## Band gap on the k-point mesh and net spin moment per atom of crystals of space group R-3m

This table holds calculated band gap on the k-point mesh and net spin moment per atom for 13 crystals of space group R-3m. The method was r2SCAN, run in VASP 6.6.1. The calculations used structures already relaxed with a different method, PBE+U. Gaps under 0.1 eV are given as zero.

\begin{tabular}{lrr}
\hline
crystal & gap on the k-point mesh (eV) & net moment per atom (μB) \\
\hline
Li2Co3BiO8 & 0.9 & 0.00 \\
Cs2Mn3GeF12 & 1.9 & 0.28 \\
RbLi6VO6 & 2.0 & 0.00 \\
Li5VNi4O10 & 0.0 & 0.30 \\
Li4Co3RuO8 & 0.0 & 0.81 \\
V2Cd2PbO8 & 1.7 & 0.00 \\
Ni5BiO8 & 0.0 & 0.07 \\
Cr3FeAg4O8 & 0.7 & 0.25 \\
KLi6VO6 & 2.0 & 0.00 \\
CrCo5O8 & 1.2 & 0.00 \\
Na4Fe3NiO8 & 0.0 & 1.00 \\
CsMn2O3 & 0.0 & 1.32 \\
Cs2MnW3O12 & 1.6 & 0.17 \\
\hline
\end{tabular}

On the whole, a crystal with a larger net spin moment per atom has a smaller band gap on the k-point mesh. This is a tendency, not a law. Cs2Mn3GeF12 is an exception. Its net spin moment per atom is larger than that of Li2Co3BiO8 (0.28 μB against 0.00 μB). Yet its band gap on the k-point mesh is larger: 1.9 eV against 0.9 eV. Split the table in two. The 3 crystals that contain nickel have a mean band gap on the k-point mesh of 0.0 eV. The others have a mean of 1.2 eV.